Crystals of two elements: bulk moduli

For 15 crystals of two elements, the bulk moduli were calculated with PBE0+D3(BJ) using the unnamed code. The results are given in the table. The column of mean atomic masses follows from the formulas and requires no calculation of the crystals.

| crystal | structure | bulk modulus (GPa) | mean atomic mass (u) |
|---|---|---|---|
| RuAl | CsCl type | 245 | 64 |
| HgF2 | fluorite | 106 | 80 |
| Be2C | antifluorite | 225 | 10 |
| Li2Te | antifluorite | 32 | 47 |
| Rb2S | antifluorite | 19 | 68 |
| FeAl | CsCl type | 215 | 41 |
| Na2Te | antifluorite | 24 | 58 |
| K2Te | antifluorite | 16 | 69 |
| CoAl | CsCl type | 223 | 43 |
| PdIn | CsCl type | 152 | 111 |
| NiAl | CsCl type | 191 | 43 |
| PtAl2 | fluorite | 152 | 83 |
| K2S | antifluorite | 22 | 37 |
| Na2O | antifluorite | 59 | 21 |
| AlSb | zinc blende | 62 | 74 |

The data give no indication of a systematic dependence of the mean atomic mass on the bulk modulus. The bulk modulus ranges from 16 GPa for K2Te to 245 GPa for RuAl.